# Sheets that contain tungsten: energy above the bulk and band gap

For this part of the report, 10 sheets that contain tungsten were calculated with PBE+D3(BJ) in GPAW, and their energy above the bulk and band gap are given in the table.

```json
[
  {"crystal": "WMoS4", "form": "single layer", "energy above the bulk (J/m²)": 0.536, "band gap (eV)": 1.78},
  {"crystal": "WMo2Se4S2", "form": "single layer", "energy above the bulk (J/m²)": 0.550, "band gap (eV)": 1.61},
  {"crystal": "NbReWS6", "form": "single layer", "energy above the bulk (J/m²)": 0.536, "band gap (eV)": 1.40},
  {"crystal": "Au2WS4", "form": "single layer", "energy above the bulk (J/m²)": 0.359, "band gap (eV)": 1.14},
  {"crystal": "WSe2", "form": "5 layers", "energy above the bulk (J/m²)": 0.611, "band gap (eV)": 0.98},
  {"crystal": "WMoTe3S", "form": "2 layers", "energy above the bulk (J/m²)": 0.603, "band gap (eV)": 0.72},
  {"crystal": "WMoTe4", "form": "4 layers", "energy above the bulk (J/m²)": 0.603, "band gap (eV)": 0.00},
  {"crystal": "NbWSe3S", "form": "2 layers", "energy above the bulk (J/m²)": 0.645, "band gap (eV)": 0.00},
  {"crystal": "NbW3S8", "form": "2 layers", "energy above the bulk (J/m²)": 0.621, "band gap (eV)": 0.00},
  {"crystal": "HfW2MoSe4S4", "form": "2 layers", "energy above the bulk (J/m²)": 0.584, "band gap (eV)": 0.00}
]
```

When the crystals were compared, those with a larger band gap mostly had a lower energy above the bulk. The trend was broken by WSe2 and HfW2MoSe4S4: although the band gap of WSe2 (0.98 eV) was larger than that of HfW2MoSe4S4 (0.00 eV), its energy above the bulk (0.611 J/m²) was higher than that of HfW2MoSe4S4 (0.584 J/m²).